For 14 point defects in crystals that contain mercury, maximum shift of a host atom, gap between filled and empty levels and outward shift of the neighbours were calculated with r2SCAN using the unnamed plane-wave code. The results are given below.

| crystal | crystal structure | defect | max. shift of a host atom (Å) | gap between filled and empty levels (eV) | mean outward shift of neighbours (Å) |
|---|---|---|---|---|---|
| ZnHg2Te3 | Cm | Te vacancy (site 4 of 6), cell of 23 atoms | 3.2 | 0.8 | -0.46 |
| AgHgAsS3 | Cc | S vacancy (next to 2 Ag, 1 As and 1 Hg), cell of 35 atoms | 1.2 | 1.1 | -0.30 |
| MgZn3Hg2S6 | Cm | S vacancy (site 5 of 6), cell of 23 atoms | 0.8 | 1.5 | -0.16 |
| Zn3Hg2S5 | R3m | S vacancy (site 3 of 5), cell of 29 atoms | 0.7 | 0.9 | -0.18 |
| CdHgS2 | R3m | S vacancy (next to 1 Cd and 3 Hg), cell of 27 atoms | 0.7 | 1.3 | -0.34 |
| ZnHg3Te2Se2 | Cm | Te-on-Zn antisite, cell of 32 atoms | 0.7 | 0.1 | 0.25 |
| Cd3Hg3Te5S | Cm | Te-on-Hg antisite (site 1 of 3), cell of 36 atoms | 0.6 | 0.4 | 0.15 |
| CdHg2Se3 | P3m1 | Hg-on-Se antisite (next to 4 Hg), cell of 24 atoms | 0.6 | 0.1 | 0.15 |
| Ag2HgSiTe2Se2 | C2 | Se-on-Si antisite, cell of 32 atoms | 0.5 | 0.5 | 0.23 |
| CuAgHgSnTe4 | I-4 | Hg-on-Cu antisite, cell of 32 atoms | 0.3 | 0.0 | 0.24 |
| Zn3CdHg3Te7 | R3m | Hg-on-Zn antisite (site 2 of 3), cell of 42 atoms | 0.2 | 0.3 | 0.15 |
| Mg4Hg2Te3Se3 | P3m1 | Mg-on-Hg antisite (next to 4 Te), cell of 48 atoms | 0.1 | 0.2 | -0.05 |
| Zn2CdHgS4 | Cm | Hg-on-Cd antisite, +1% biaxial strain in the (10-10) plane, cell of 32 atoms | 0.0 | 1.1 | 0.02 |
| Cd4HgTe4Se | Imm2 | Hg-on-Cd antisite (next to 4 Te), cell of 30 atoms | 0.0 | 0.5 | 0.01 |

The data show a tendency for gap between filled and empty levels to decrease as outward shift of the neighbours increases: entries with a larger outward shift of the neighbours mostly have a smaller gap between filled and empty levels. The tendency does not hold for the S vacancy in MgZn3Hg2S6 compared with the Te vacancy in ZnHg2Te3. With outward shift of the neighbours values of -0.16 Å and -0.46 Å, their gaps between filled and empty levels are 1.5 eV and 0.8 eV, so the gap between filled and empty levels of the S vacancy in MgZn3Hg2S6 is larger. The largest outward shift of the neighbours in the table belongs to the Te-on-Zn antisite in ZnHg3Te2Se2 (0.25 Å), the smallest to the Te vacancy in ZnHg2Te3 (-0.46 Å). Mean outward shift of the neighbours: 0.12 Å for the 5 crystals that contain selenium, -0.10 Å for the remaining ones.